**Crystals with the rock-salt structure: mean nearest-neighbour distance and formation energy**

The 9 crystals with the rock-salt structure in the table are listed with their mean nearest-neighbour distance and formation energy. These were obtained from calculations with PET-OMAD-S in UPET. The mean atomic mass comes from the formula alone, not from the calculations.

| crystal | mean nearest-neighbour distance (Å) | formation energy (eV/atom) | mean atomic mass (u) |
|---|---|---|---|
| InN | 2.33 | 0.1473 | 64.41 |
| RuSi | 2.41 | -0.0286 | 64.58 |
| NbAs | 2.61 | -0.2854 | 83.91 |
| ZnSe | 2.64 | -0.4158 | 72.18 |
| HgS | 2.72 | -0.0754 | 116.33 |
| LuSe | 2.80 | -1.4920 | 126.97 |
| GaSb | 2.85 | 0.0295 | 95.74 |
| AlIn | 2.86 | 0.3019 | 70.90 |
| LaBi | 3.30 | -0.8540 | 173.94 |

The mean atomic mass and the mean nearest-neighbour distance tend to rise together. An exception: HgS, with a higher mean atomic mass than AlIn (116.33 u against 70.90 u), has a mean nearest-neighbour distance of 2.72 Å, which is smaller than the 2.86 Å of AlIn. The largest mean nearest-neighbour distance belongs to LaBi (3.30 Å), the smallest mean nearest-neighbour distance to InN (2.33 Å).